### Computed effective electron mass and effective hole mass of crystals of three elements

Below are effective electron mass and effective hole mass of 8 crystals of three elements, calculated with vdW-DF-cx using SIESTA. Before these calculations, all structures had been relaxed with PBE. Unlike the other columns, the mean atomic mass needs no calculation beyond the formula.

```
crystal          mean atomic mass (u)  electron mass (mₑ)  hole mass (mₑ)
Hf3TiS8 (P-4m2)                    70               0.176            0.28
SiSn3C4 (Amm2)                     54               0.279            0.28
MgZn5O6 (R3)                       37               0.188            0.58
Zr3Si3N8 (R-3m)                    34               0.496            0.62
MgZnO2 (Pm)                        30               0.260            0.91
Sc5AlN6 (P31m)                     28               0.464            0.38
ScAl2N3 (Cc)                       23               0.861            0.78
ScBO3 (R-3c)                       21               1.512            1.72
```

- As a rule, the entries with a larger effective hole mass are those with a lower mean atomic mass.
- Compare Zr3Si3N8 with Sc5AlN6. Zr3Si3N8 has the larger effective hole mass, 0.62 mₑ against 0.38 mₑ, and still its mean atomic mass of 34 u is higher than the 28 u of Sc5AlN6.
- Averaged over the 3 crystals that contain oxygen, the effective hole mass is 1.07 mₑ. The remaining crystals average 0.47 mₑ.